Computed band gap and ionisation energy of selected films that contain aluminium

This table holds calculated band gap and ionisation energy for 11 films that contain aluminium. The calculations were done in GPAW 26.7.0 at the LDA level. We took the crystal structures from an earlier relaxation with PBE.

| crystal | crystal structure | film | band gap (eV) | ionisation energy (eV) |
|---|---|---|---|---|
| Al3As2N(100) | I-4m2 | 9.4 Å | 0.41 | 4.9 |
| AlGaInAs3(11-20) | P3m1 | 6.3 Å | 0.45 | 5.2 |
| AlGaSbP(11-20) | R3m | 6.2 Å | 0.15 | 5.3 |
| AlGa2As3(010) | Imm2 | 18.3 Å | 0.87 | 5.3 |
| Al2SeS(100) | Pmn2_1 | 9.4 Å | 0.99 | 5.4 |
| AlCuSe2(110) | I-42d | 10.0 Å | 1.22 | 5.6 |
| Al4GaAsP4(010) | Cm | 5.9 Å | 0.38 | 5.7 |
| Al2GaP3(100) | I-4m2 | 5.8 Å | 0.43 | 5.8 |
| AlH3(010) | Pnnm | 7.4 Å | 2.56 | 6.9 |
| Al2O3(11-20) | R-3 | 4.8 Å | 3.30 | 7.3 |
| VAlO4(100) | I-4m2 | 3.7 Å | 2.72 | 8.1 |

The highest ionisation energy in the table belongs to VAlO4(100), at 8.1 eV. The lowest belongs to Al3As2N(100), at 4.9 eV. On the whole, a larger band gap goes together with a higher ionisation energy in this table. The tendency does not hold for AlGa2As3(010) and Al4GaAsP4(010). With 0.87 eV against 0.38 eV, AlGa2As3(010) has the larger band gap, but with 5.3 eV against 5.7 eV, its ionisation energy is lower. Averaged over the 4 crystals that contain arsenic, the ionisation energy is 5.3 eV. The remaining crystals give a mean of 6.3 eV.